Consider the following 7 crystals of space group P-6m2. Their band gaps were calculated using the unnamed code at the HSE06 level, and the results are given in the table. The crystal structures had been relaxed beforehand with PBE. The mean atomic mass listed here is fixed by the formula and is not part of the computed data.

| crystal | band gap (eV) | mean atomic mass (u) |
|---|---|---|
| KSrCO3F | 5.809 | 29.4 |
| La2ScGaO6 | 4.600 | 48.8 |
| Mn2AsCl | 1.522 | 55.1 |
| AlGaIn2S6 | 1.100 | 51.9 |
| CoCu2Se3 | 0.000 | 70.5 |
| ZnSnO2 | 0.000 | 54.0 |
| La2Mn2N3Cl3 | 0.000 | 53.6 |

As a general tendency, where the band gap is larger, the mean atomic mass is lower. Compare Mn2AsCl with La2Mn2N3Cl3: Mn2AsCl has the larger band gap, 1.522 eV as against 0.000 eV, and yet its mean atomic mass (55.1 u) is higher than that of La2Mn2N3Cl3 (53.6 u).